### Calculated Young's modulus, elastic constant C33 and mean nearest-neighbour distance of crystals that contain tellurium

For 11 crystals that contain tellurium, we calculated Young's modulus, elastic constant C33 and mean nearest-neighbour distance with PET-OMAD-S, using UPET. The results are given in the following table.

```
crystal      structure  Young's modulus (GPa)  C33 (GPa)  mean nearest-neighbour distance (Å)
Mg2TeSe          I-42d                     29       44.8                                2.633
InAuTe2            R3m                     33       64.3                                2.750
Cd8Te3SeS4        P3m1                     35       80.9                                2.583
Mg2BeCd2Te5        R3m                     37       74.3                                2.683
Mg4TeSeS2          R3m                     38       76.4                                2.513
ZnCd3HgTe5         R3m                     39       72.8                                2.759
Cd6Te2SeS3        P3m1                     41       83.2                                2.588
TlBiTe2           R-3m                     45       38.9                                3.184
Cd4SnTe4Se         R3m                     58       70.3                                2.961
Pb8TeSeS6         R-3m                     65       67.6                                2.978
Zn4TeSe2S          I-4                     72       83.5                                2.404
```

Of all entries, Mg2TeSe shows the lowest Young's modulus, 29 GPa, and Zn4TeSe2S the highest, 72 GPa. Comparing the Young's modulus with the elastic constant C33 across the table reveals no consistent pattern.